**Calculated defect formation energy, outward shift of the neighbours and maximum shift of a host atom of point defects in crystals that contain nitrogen**

The table below lists the defect formation energy, outward shift of the neighbours and maximum shift of a host atom of 9 point defects in crystals that contain nitrogen, all calculated with PBE in Quantum ESPRESSO.

```
crystal     crystal structure                                                                      defect  defect formation energy (eV)  mean outward shift of neighbours (Å)  max. shift of a host atom (Å)
TiNb2Mo2N5               P3m1                           Ti-on-Mo antisite (site 1 of 2), cell of 40 atoms                        -3.406                                -0.006                           0.02
WMoN2                   P-6m2  Mo-on-W antisite, +1% biaxial strain in the (0001) plane, cell of 36 atoms                        -0.441                                 0.032                           0.04
ZrTi2N3                 P-3m1                                  N vacancy (next to 6 Ti), cell of 23 atoms                         2.612                                 0.074                           0.07
TaNO                   P2_1/c                                                 N vacancy, cell of 23 atoms                         2.663                                 0.009                           0.10
Sc4InN5                  R-3m                                   N vacancy (site 1 of 3), cell of 29 atoms                         3.395                                 0.102                           0.11
Si3Ge3N8                 R-3m                                  Si vacancy (6-fold site), cell of 27 atoms                         9.028                                 0.138                           0.14
Hf2Ti2CN3                Pmm2                                  Hf vacancy (site 1 of 2), cell of 31 atoms                         4.428                                 0.060                           0.16
B2PN                     P3m1                                   B vacancy (3-fold site), cell of 35 atoms                        -0.013                                 0.416                           0.51
Sn3N4                  P6_3/m                                                Sn vacancy, cell of 27 atoms                         8.496                                 0.111                           0.64
```

If we compare two crystals, the one with the larger maximum shift of a host atom will in most cases also have the larger outward shift of the neighbours. The Hf vacancy in Hf2Ti2CN3 and the N vacancy in Sc4InN5 go against this. Although the Hf vacancy in Hf2Ti2CN3 has the larger maximum shift of a host atom of the two (0.16 Å and 0.11 Å), its outward shift of the neighbours of 0.060 Å is smaller than the 0.102 Å of the N vacancy in Sc4InN5. The outward shift of the neighbours ranges from -0.006 Å for the Ti-on-Mo antisite in TiNb2Mo2N5 up to 0.416 Å for the B vacancy in B2PN. Each defect is neutral, and its energy assumes that atoms are exchanged with the pure elements.